For 13 films with (10-10) faces, the surface energy and mean nearest-neighbour distance were calculated with MACE-MPA-0 using MACE. The values are given below.

\begin{tabular}{lrrrr}
\hline
crystal & crystal structure & film & surface energy (J/m²) & mean nearest-neighbour distance (Å) \\
\hline
Ti4Al2CN(10-10) & P-3m1 & 5.3 Å & 2.422 & 2.1881 \\
NiAu(10-10) & R-3m & 4.1 Å & 1.059 & 2.5293 \\
FeGe(10-10) & P6/mmm & 14.3 Å & 1.597 & 2.4487 \\
FeNi(10-10) & R-3m & 5.1 Å & 2.226 & 2.4389 \\
HfTi2C3(10-10) & P-3m1 & 8.2 Å & 3.696 & 2.0670 \\
Ti2NbN3(10-10) & P-3m1 & 10.4 Å & 2.439 & 2.0389 \\
InP(10-10) & wurtzite & 10.9 Å & 0.521 & 2.5420 \\
MgZn2Cd3O6(10-10) & P31m & 15.2 Å & 0.559 & 2.0282 \\
Mn3Ir(10-10) & P6\_3/mmc & 13.4 Å & 2.577 & 2.5072 \\
CuCl(10-10) & wurtzite & 10.0 Å & -0.108 & 2.2893 \\
MgZn5O6(10-10) & P31m & 14.6 Å & 0.930 & 1.9699 \\
GaN(10-10) & wurtzite & 8.4 Å & 1.486 & 1.8885 \\
CoSn(10-10) & P6/mmm & 6.0 Å & 1.394 & 2.5319 \\
\hline
\end{tabular}

No consistent tendency linking mean nearest-neighbour distance to surface energy can be made out from these data. Although the mean nearest-neighbour distance is nearly equal for Ti2NbN3(10-10) (2.0389 Å) and MgZn2Cd3O6(10-10) (2.0282 Å), their surface energy differs clearly: 2.439 J/m² against 0.559 J/m².